Listed here are 16 crystals of three elements with their elastic constant C44, density and longitudinal speed of sound, calculated at the SevenNet-0 level using SevenNet 0.13.0.

```
crystal      structure  C44 (GPa)  density (g/cm³)  longitudinal speed of sound (km/s)
Sc3InN4           R-3m       78.4             5.39                               7.388
AlPtMo6           Pm-3       55.7            10.59                               5.914
AlRu2Mo         P4/mmm       32.3             9.45                               5.763
MgMn2F6          P-3m1       50.7             4.00                               5.569
Na8HfO6            R-3       42.1             3.86                               5.028
Li4NiF7          F-43m       17.4             2.41                               4.988
HfNiSi    half-Heusler       38.9             9.01                               4.855
GaIn6P7            R3m       27.4             4.52                               4.621
La2CdS4         spinel       20.0             4.18                               4.167
Zr4AlPb          P-6m2       12.4             7.48                               3.895
Fe8Ni3Cu         P-3m1       24.9             8.17                               3.784
In5As4P            I-4       21.0             5.21                               3.628
Ag6AuPd         P4/mmm       23.6            11.14                               3.348
MgCdTe2          P-4m2       14.5             4.60                               3.335
CoRuSn8          I-4c2        9.6             7.97                               3.227
LiErAg2         P4/mmm       31.1             7.71                               3.157
```

Of the crystals in the table, Ag6AuPd has the highest density (11.14 g/cm³) and Li4NiF7 the lowest (2.41 g/cm³). The density does not follow the longitudinal speed of sound in any evident way here. Averaged over the 3 crystals that contain aluminium, the density is 9.17 g/cm³. For the rest of the table, the mean is 6.01 g/cm³. Ag6AuPd and MgCdTe2 have nearly the same longitudinal speed of sound (3.348 km/s and 3.335 km/s), yet their densities differ clearly: 11.14 g/cm³ against 4.60 g/cm³.